Listed here are 14 crystals of space group C2/m with their density and mean nearest-neighbour distance. I obtained every value from PET-OMAD-S+D3(BJ) calculations run in UPET.

| crystal | density (g/cm³) | mean nearest-neighbour distance (Å) |
|---|---|---|
| NbAs2 | 7.88 | 2.5690 |
| SeO3 | 4.47 | 1.8194 |
| K2IBr | 3.27 | 3.2641 |
| Sc5AlN6 | 4.46 | 2.1631 |
| SiGe3O8 | 5.82 | 1.8197 |
| Sr6ZnRu2O12 | 5.90 | 2.0755 |
| C11F7 | 1.91 | 1.3308 |
| LiGaCl4 | 3.06 | 2.3565 |
| LiCuO2 | 4.82 | 1.8863 |
| AlGaAg2O4 | 7.40 | 2.0504 |
| TiGe3O8 | 5.72 | 1.8876 |
| Sc2AlN3 | 4.40 | 2.1162 |
| AlGaO3 | 4.93 | 1.8393 |
| K2ICl | 2.94 | 3.1663 |

I see no clear relation between density and mean nearest-neighbour distance in this table. Mean density: 5.58 g/cm³ for the 7 crystals that contain oxygen, 3.99 g/cm³ for the rest.